For 11 crystals of space group I4_1/amd, the density, volume per atom and band gap were calculated in Quantum ESPRESSO at the PBE level and are listed below.

```
crystal	density (g/cm³)	volume per atom (Å³)	band gap (eV)
BaNa4N2	2.7	22.4	0.00
ScAlN2	4.1	10.1	0.99
CaZnF4	4.1	12.4	4.43
Mo2N	9.4	12.1	0.00
ZnHgF4	7.3	12.9	1.52
Ge	6.3	19.3	0.00
VO2	4.2	11.0	0.00
CuRhO2	7.6	10.9	0.00
NiCu	9.0	11.3	0.00
NbBO4	5.1	9.1	2.62
CaCu2O2	4.9	13.5	1.53
```

Volume per atom ranges from 9.1 Å³ for NbBO4 up to 22.4 Å³ for BaNa4N2. In this set, knowing the density of a crystal says little about its volume per atom. In g/cm³, density is 1.6605 times the mean atomic mass in u divided by the volume per atom in Å³.